**Mean nearest-neighbour distance, band gap and density in crystals of space group Fm-3m that contain silicon**

For 8 crystals of space group Fm-3m that contain silicon, the mean nearest-neighbour distance, band gap and density given below were obtained from PBEsol calculations performed in Quantum ESPRESSO.

| crystal | mean nearest-neighbour distance (Å) | band gap (eV) | density (g/cm³) |
|---|---|---|---|
| Ca2TiSiO6 | 1.96 | 2.49 | 4.12 |
| K2SiF6 | 1.96 | 7.48 | 2.78 |
| Rb2SiF6 | 2.00 | 7.25 | 3.48 |
| Cs2SiF6 | 2.03 | 7.22 | 3.92 |
| Ni3Si | 2.39 | 0.00 | 8.11 |
| Fe3Si | 2.40 | 0.00 | 7.66 |
| Cr3Si | 2.44 | 0.00 | 6.80 |
| Ru3Si | 2.58 | 0.00 | 10.41 |

The band gap decreases monotonically along K2SiF6 7.48 eV, Rb2SiF6 7.25 eV, Cs2SiF6 7.22 eV, a series in which a single element is replaced by the next one down its group. In most cases, the density is lower where the band gap is larger. For the 3 crystals that contain fluorine, the band gap averages 7.32 eV. The other crystals average 0.50 eV.